Crystals that contain antimony: calculated formation energy, density and volume per atom

The table below collects the calculated formation energy, density and volume per atom of 15 crystals that contain antimony, obtained with r2SCAN in VASP 6.6.1. Mean atomic masses are taken from the formula rather than from the calculations.

```
crystal	structure	formation energy (eV/atom)	density (g/cm³)	volume per atom (Å³)	mean atomic mass (u)
CuAu3Sb4	P2/m	0.01	10.5	22.62	142.7
Nb12Bi3Sb	Fm-3	-0.12	10.2	18.96	116.5
V6Bi3Sb	R3m	0.05	9.4	18.69	105.4
Ga4Sb3As	I-42m	-0.27	5.5	27.22	89.9
Ga4Sb3As	P-43m	-0.26	5.5	27.29	89.9
GaIn2B3Sb6	P3m1	0.32	5.9	25.02	88.5
In7Sb2P5	R3m	-0.28	5.0	28.29	85.9
AlSb2As3	I-4m2	0.07	4.8	28.41	82.5
Si3Sb4	P-43m	0.20	4.8	28.13	81.6
Al2In4B2Sb3As5	C2	-0.11	5.3	25.04	79.7
Ga4SbAs5	I-4	-0.21	5.2	24.89	77.5
TiNiSb	half-Heusler	-0.56	7.3	17.24	76.1
ScNiSb	half-Heusler	-0.99	6.6	18.77	75.1
Y3Sc3FeSbP	Pm	-0.65	4.9	22.78	67.8
Ba2AgSbO6	I4/m	-1.96	6.8	14.59	60.0
```

Broadly, the volume per atom and the density move in opposite directions, with some exceptions. For Ga4Sb3As (P-43m), the volume per atom of 27.29 Å³ exceeds the 22.78 Å³ of Y3Sc3FeSbP, yet its density is higher, 5.5 g/cm³ against 4.9 g/cm³, contrary to the trend.

Heavier atoms explain why Ga4Sb3As (P-43m) is denser than Y3Sc3FeSbP: its mean atomic mass is 89.9 u, against 67.8 u, while its volume per atom is the larger. On average, the volume per atom is 26.57 Å³ for the 5 crystals that contain arsenic, against 21.51 Å³ for the rest. With 28.41 Å³, AlSb2As3 has the largest volume per atom in the table, and Ba2AgSbO6 has the smallest, at 14.59 Å³. V6Bi3Sb and ScNiSb have nearly the same volume per atom (18.69 Å³ and 18.77 Å³) but clearly different densities (9.4 g/cm³ and 6.6 g/cm³).

Whether every one of these crystals can be made is not something these calculations reveal, and some exist only on paper.